# Computed effective electron mass and minimum direct gap for crystals that contain copper

For 7 crystals that contain copper, the effective electron mass and minimum direct gap were calculated with PBE, using CP2K 2026.2, and are collected in the table. The crystal structures had been relaxed beforehand with r2SCAN.

<table>
<tr><th>crystal</th><th>structure</th><th>electron mass (mₑ)</th><th>minimum direct gap (eV)</th></tr>
<tr><td>CsCu2I3</td><td>Cmcm</td><td>0.27</td><td>2.0</td></tr>
<tr><td>CsCu2Cl3</td><td>Cmcm</td><td>0.41</td><td>1.8</td></tr>
<tr><td>RbTiCuN2</td><td>P-4m2</td><td>0.42</td><td>1.2</td></tr>
<tr><td>CuBiBr4</td><td>R-3m</td><td>0.45</td><td>0.7</td></tr>
<tr><td>CuBiCl4</td><td>R-3m</td><td>0.93</td><td>0.9</td></tr>
<tr><td>CuBiF4</td><td>R-3m</td><td>1.01</td><td>0.7</td></tr>
<tr><td>Cu3AgO2</td><td>Cmce</td><td>1.46</td><td>0.5</td></tr>
</table>

- In general, the minimum direct gap is smaller where the effective electron mass is larger.
- An exception is seen for CuBiCl4 and CuBiBr4: CuBiCl4 has the larger effective electron mass of the two (0.93 mₑ against 0.45 mₑ), yet its minimum direct gap is larger (0.9 eV against 0.7 eV).
- The 3 crystals that contain bismuth have a mean minimum direct gap of 0.8 eV, against 1.4 eV for the remaining crystals.